Below are 13 films with (11-20) faces with their maximum atomic spin moment and surface energy, each calculated with PBEsol using VASP 6.6.1.

| crystal | crystal structure | film | max. spin moment of an atom (μB) | surface energy (J/m²) |
|---|---|---|---|---|
| Mn2BiAs(11-20) | P-6m2 | 3.8 Å | 3.1 | 0.7 |
| CoW(11-20) | WC type | 5.4 Å | 0.7 | 3.0 |
| TiN(11-20) | WC type | 8.6 Å | 0.2 | 2.6 |
| FeCo2(11-20) | P-6m2 | 7.3 Å | 2.9 | 2.6 |
| MgZnCuO3(11-20) | P3m1 | 8.0 Å | 0.5 | 1.1 |
| CaFeSO(11-20) | P6_3mc | 7.5 Å | 3.3 | 0.7 |
| FeCo(11-20) | R-3m | 6.2 Å | 2.9 | 2.8 |
| CrCdSe2(11-20) | R3m | 6.2 Å | 3.7 | 0.4 |
| CoNiPt(11-20) | P3m1 | 3.9 Å | 2.0 | 2.4 |
| CoCu3(11-20) | R-3m | 3.7 Å | 1.8 | 2.1 |
| KGdS2(11-20) | R-3m | 8.1 Å | 6.8 | 0.7 |
| RbGdSe2(11-20) | R-3m | 4.2 Å | 6.8 | 0.5 |
| Mn2NiAuSb2(11-20) | R3m | 4.3 Å | 4.0 | 1.0 |

In most pairs of crystals, the one with the higher surface energy has the smaller maximum atomic spin moment. Against the trend, the maximum atomic spin moment of FeCo(11-20) is larger than that of MgZnCuO3(11-20), 2.9 μB against 0.5 μB, although its surface energy is higher, 2.8 J/m² against 1.1 J/m².